# Comparison of crystals with the Heusler structure that contain palladium by density, lattice parameter a and maximum zone-centre phonon frequency without LO shift

Below are the density, lattice parameter a and maximum zone-centre phonon frequency without LO shift of 6 crystals with the Heusler structure that contain palladium, obtained from PBE calculations in GPAW 26.7.0.

```
crystal  density (g/cm³)   a (Å)  max. phonon at Γ, no LO shift (cm⁻¹)
ZnAl2Pd              6.2  6.2200                                   224
Al2CdPd              6.7  6.4512                                   194
LiGa2Pd              7.1  6.1899                                   340
Al2AgPd              7.2  6.2740                                   242
LiCdPd2              8.7  6.3382                                   328
LiPd2Sn              8.8  6.3521                                   340
```

The density ranges from 6.2 g/cm³ for ZnAl2Pd to 8.8 g/cm³ for LiPd2Sn. Crystals with a higher maximum zone-centre phonon frequency without LO shift tend to have a higher density as well.

The trend does not hold for LiGa2Pd relative to LiCdPd2. The maximum zone-centre phonon frequency without LO shift is higher for LiGa2Pd (340 cm⁻¹) than for LiCdPd2 (328 cm⁻¹), while the density is lower for LiGa2Pd (7.1 g/cm³) than for LiCdPd2 (8.7 g/cm³). A mean density of 8.2 g/cm³ is found for the 3 crystals that contain lithium, compared with 6.7 g/cm³ for all others.